### Calculated density of states near the Fermi level and Fermi velocity of crystals that contain carbon

Here are the density of states near the Fermi level and Fermi velocity I calculated for 9 crystals that contain carbon, using LDA as implemented in Quantum ESPRESSO 7.5. Before these calculations, the structures were relaxed with r2SCAN. The mean atomic mass is listed only for reference, since it follows from the formula rather than from the calculations.

| crystal | structure | mean atomic mass (u) | DOS within 0.2 eV of the Fermi level (states/eV per atom) | mean Fermi velocity (×10⁵ m/s) |
|---|---|---|---|---|
| Ta2AlC | R3m | 100.2 | 0.337 | 5.6 |
| HfTaC2 | P4/mmm | 95.9 | 0.274 | 7.9 |
| TaNbC2 | P4/mmm | 74.5 | 0.342 | 8.5 |
| ZrTaC2 | P4/mmm | 74.0 | 0.290 | 7.4 |
| SnC | WC type | 65.4 | 0.481 | 8.0 |
| TiTaCN | R3m | 63.7 | 0.339 | 6.5 |
| Nb2CN | P4/mmm | 53.0 | 0.449 | 7.7 |
| TiNbCN | R3m | 41.7 | 0.350 | 6.2 |
| V2AlC | R3m | 35.2 | 0.541 | 3.2 |

The density of states near the Fermi level ranges from 0.274 states/eV per atom for HfTaC2 up to 0.541 states/eV per atom for V2AlC. The density of states near the Fermi level and the mean atomic mass broadly run against each other here, so that a higher density of states near the Fermi level usually comes with a lower mean atomic mass. SnC and TiNbCN go against the trend. With a density of states near the Fermi level of 0.481 states/eV per atom, SnC lies above TiNbCN at 0.350 states/eV per atom, while its mean atomic mass is higher, at 65.4 u against 41.7 u. If you separate out the 5 crystals that contain tantalum, their mean density of states near the Fermi level is 0.316 states/eV per atom, against 0.455 states/eV per atom for the remaining ones.